Computed values of mean nearest-neighbour distance, effective electron mass and band gap for crystals that contain scandium

The table below lists the mean nearest-neighbour distance, effective electron mass and band gap of 18 crystals that contain scandium. All values were calculated with TPSS using VASP 6.6.1.

```
crystal    structure  mean nearest-neighbour distance (Å)  electron mass (mₑ)  band gap (eV)
Ba2ScTaO6       Amm2                               2.1650                 0.5           1.29
ScGaN2          R-3m                               2.1803                 0.5           1.47
ScGa3O6           Cm                               1.8909                 0.3           2.75
Sc3InO6           Cm                               2.0610                 0.6           3.55
CuScO2          R-3m                               1.9173                 0.7           2.32
YScInN3         P3m1                               2.3267                 0.5           1.20
Sc2AlGaN4        R3m                               2.1543                 0.4           0.75
ScAlO3           R3m                               1.8756                 2.3           2.70
Sc5InN6        P-6m2                               2.1601                 0.6           1.17
ScTaGe2O6       Amm2                               1.9335                 0.5           3.02
ScTaPb2O6       Amm2                               2.0644                 0.8           2.77
Ca2ScTaO6      Fm-3m                               2.1581                 0.6           3.27
YSc2GaN4        R-3m                               2.2578                 0.3           0.50
Sc2AlInN4        R3m                               2.2018                 0.4           1.02
ScInN2        Pmc2_1                               2.1277                 0.3           1.61
ScTaSn2O6      Fm-3m                               2.1738                 0.2           1.85
Sc5InN6         P2/m                               2.2481                 0.3           0.57
ScTaPb2O6      Fm-3m                               2.1822                 0.3           2.59
```

The largest mean nearest-neighbour distance in the table is found for YScInN3 (2.3267 Å), and the smallest mean nearest-neighbour distance for ScAlO3 (1.8756 Å). A tendency is seen for the band gap to decrease as the mean nearest-neighbour distance increases: crystals with a larger mean nearest-neighbour distance mostly show a smaller band gap. Comparison of Ca2ScTaO6 with CuScO2 shows a departure from this pattern. The mean nearest-neighbour distance of Ca2ScTaO6 is larger (2.1581 Å compared with 1.9173 Å), whereas its band gap is larger (3.27 eV compared with 2.32 eV). The crystals Sc2AlGaN4 and Ca2ScTaO6 have nearly the same mean nearest-neighbour distance (2.1543 Å and 2.1581 Å), yet their band gaps differ clearly (0.75 eV and 3.27 eV).